Calculated values of mean nearest-neighbour distance, density, band gap and formation energy are given below for 15 crystals that contain boron. All calculations were performed with WC in GPAW 26.7.0. With WC, band gaps are usually obtained smaller than measured.

| crystal | structure | mean nearest-neighbour distance (Å) | density (g/cm³) | band gap (eV) | formation energy (eV/atom) |
|---|---|---|---|---|---|
| LiBO2 | I-42d | 1.61 | 2.8 | 7.20 | -2.449 |
| BPO4 | I-4 | 1.48 | 2.7 | 7.34 | -2.337 |
| BAsO4 | I-4 | 1.51 | 3.6 | 4.43 | -1.696 |
| BSbO4 | I-4 | 1.54 | 4.1 | 2.86 | -1.665 |
| AgBO2 | I-42d | 1.72 | 6.8 | 1.19 | -1.433 |
| BNO4 | I-4 | 1.39 | 3.1 | 6.52 | -0.819 |
| YB2 | P6/mmm | 2.16 | 5.2 | 0.00 | -0.634 |
| GaB3P4 | P-43m | 2.05 | 3.4 | 0.24 | -0.202 |
| GaBP2 | P-4m2 | 2.11 | 3.8 | 0.19 | -0.184 |
| AlB2AsP2 | I-4m2 | 2.08 | 3.4 | 0.47 | -0.182 |
| MgB2 | P6/mmm | 2.01 | 2.7 | 0.00 | -0.142 |
| AlGaB2As4 | P-42m | 2.21 | 4.8 | 0.61 | -0.001 |
| B2SbAs | R3m | 2.11 | 5.8 | 0.62 | 0.226 |
| AlBSbAs | R3m | 2.31 | 4.7 | 0.00 | 0.346 |
| GaB3Sb4 | P-43m | 2.34 | 6.0 | 0.00 | 0.371 |

Of the listed crystals, GaB3Sb4 has the largest mean nearest-neighbour distance, at 2.34 Å, and BNO4 the smallest, at 1.39 Å. Crystals with a higher formation energy mostly have a larger mean nearest-neighbour distance as well. Not all crystals follow this pattern. For BNO4, the formation energy is -0.819 eV/atom and thus higher than the -2.449 eV/atom of LiBO2, while the mean nearest-neighbour distance of BNO4 (1.39 Å) is smaller than that of LiBO2 (1.61 Å).